The table lists degree of spin polarisation near the Fermi level and volume per atom for 12 crystals that contain copper, calculated with PBEsol in VASP.

| crystal | structure | degree of spin polarisation (%) | volume per atom (Å³) |
|---|---|---|---|
| Pr2CuO4 | I4/mmm | 96 | 12.79 |
| Sm2CuO4 | I4/mmm | 95 | 12.57 |
| Ce2CuS4 | I4/mmm | 94 | 20.07 |
| Co2NiCu | Imm2 | 71 | 10.63 |
| Co3Ni3Cu2 | P4mm | 70 | 10.62 |
| CoNi2Cu | P3m1 | 68 | 10.62 |
| Co2Ni3Cu3 | P4mm | 65 | 10.72 |
| Ni3Cu | Cmmm | 64 | 10.58 |
| CoCuAgMo | F-43m | 57 | 13.23 |
| CoCuPt2 | R3m | 50 | 13.28 |
| CoCu3 | Imm2 | 47 | 11.08 |
| TiCuBi | P6_3/mmc | 6 | 17.82 |

Here volume per atom says little about degree of spin polarisation near the Fermi level. Volume per atom ranges from 10.58 Å³ for Ni3Cu to 20.07 Å³ for Ce2CuS4. Averaged over the 5 crystals that contain nickel, the volume per atom is 10.63 Å³. Over the remaining crystals it is 14.41 Å³.